Each row of the table is one of 8 crystals that contain titanium, and the columns give the formation energy, mean nearest-neighbour distance and Fermi velocity. These numbers were not measured but calculated, with PBEsol in VASP.

```json
[
  {"crystal": "TiVN2", "structure": "R-3m", "formation energy (eV/atom)": -1.5833, "mean nearest-neighbour distance (Å)": 2.065, "mean Fermi velocity (×10⁵ m/s)": 4.8},
  {"crystal": "TiAlC2", "structure": "P4/mmm", "formation energy (eV/atom)": -0.1036, "mean nearest-neighbour distance (Å)": 2.138, "mean Fermi velocity (×10⁵ m/s)": 4.3},
  {"crystal": "TiNbGeC", "structure": "R3m", "formation energy (eV/atom)": -0.6836, "mean nearest-neighbour distance (Å)": 2.284, "mean Fermi velocity (×10⁵ m/s)": 4.3},
  {"crystal": "TiVMnCo", "structure": "P4mm", "formation energy (eV/atom)": -0.3145, "mean nearest-neighbour distance (Å)": 2.476, "mean Fermi velocity (×10⁵ m/s)": 2.3},
  {"crystal": "TiTaFe2", "structure": "Heusler", "formation energy (eV/atom)": -0.3280, "mean nearest-neighbour distance (Å)": 2.575, "mean Fermi velocity (×10⁵ m/s)": 3.5},
  {"crystal": "TiSi2", "structure": "Immm", "formation energy (eV/atom)": -0.5027, "mean nearest-neighbour distance (Å)": 2.625, "mean Fermi velocity (×10⁵ m/s)": 5.9},
  {"crystal": "TiZn2Pd", "structure": "P4/mmm", "formation energy (eV/atom)": -0.3486, "mean nearest-neighbour distance (Å)": 2.626, "mean Fermi velocity (×10⁵ m/s)": 3.5},
  {"crystal": "Ti3Ag", "structure": "Cu3Au type", "formation energy (eV/atom)": 0.0685, "mean nearest-neighbour distance (Å)": 2.851, "mean Fermi velocity (×10⁵ m/s)": 1.5}
]
```

There is a tendency in the table: where the formation energy is higher, the Fermi velocity is usually lower. It is a tendency, not a strict law, so some crystals may not follow it. TiAlC2 does not follow this pattern. Its formation energy of −0.1036 eV/atom is higher than the −0.3280 eV/atom of TiTaFe2, yet its Fermi velocity, 4.3 ×10⁵ m/s, is higher than that of TiTaFe2 (3.5 ×10⁵ m/s). Of all the crystals in the table, Ti3Ag has the highest formation energy, at 0.0685 eV/atom, and TiVN2 has the lowest formation energy, at −1.5833 eV/atom.